Calculated densities of states near the Fermi level for crystals that contain chromium

I ran 9 crystals that contain chromium through VASP at the LAK level. The table gives their densities of states near the Fermi level. The structures were relaxed with r2SCAN before these calculations. The mean atomic mass follows from the formula alone. The calculations don't give it.

| crystal | structure | mean atomic mass (u) | DOS within 0.2 eV of the Fermi level (states/eV per atom) |
|---|---|---|---|
| Zr4CrN5 | I4/m | 49 | 0.31 |
| CrRuCN | P6_3mc | 45 | 0.68 |
| Na2TiCrO6 | P4/mmm | 24 | 0.24 |
| ZrCr2 | cubic Laves | 65 | 0.57 |
| NbCrC | P4/nmm | 52 | 0.52 |
| TiCr3N2 | Imm2 | 39 | 0.58 |
| Hf4CrN5 | I4/m | 84 | 0.30 |
| Cr2AlB | P6_3/mmc | 35 | 0.71 |
| Cr3NiPb4 | P-3m1 | 130 | 0.59 |

The highest density of states near the Fermi level in the table belongs to Cr2AlB (0.71 states/eV per atom). The lowest belongs to Na2TiCrO6 (0.24 states/eV per atom). Mean atomic mass and density of states near the Fermi level don't seem related here. Neither one tells you much about the other.